## Films with (0001) faces and their calculated mean nearest-neighbour distance and density of states near the Fermi level

We list below the mean nearest-neighbour distance and density of states near the Fermi level of 6 films with (0001) faces. None of these numbers is measured: all come from LDA calculations run in VASP.

```
crystal	crystal structure	film	mean nearest-neighbour distance (Å)	DOS within 0.2 eV of the Fermi level (states/eV per atom)
Ti(0001)	hcp	11.3 Å	2.712	1.4
Ti3AgS3(0001)	P6_3/mmc	6.7 Å	2.344	1.1
LiHg3(0001)	P6_3/mmc	9.4 Å	2.940	0.3
Ni(0001)	hcp	8.0 Å	2.409	2.0
Ag(0001)	P6_3/mmc	16.3 Å	2.823	0.3
Hf(0001)	P6/mmm	13.1 Å	2.835	0.7
```

Crystals with a higher density of states near the Fermi level mostly have a smaller mean nearest-neighbour distance. Ti(0001) and Ti3AgS3(0001) go against this. Although Ti(0001) has the higher density of states near the Fermi level of the two (1.4 states/eV per atom and 1.1 states/eV per atom), its mean nearest-neighbour distance of 2.712 Å is larger than the 2.344 Å of Ti3AgS3(0001).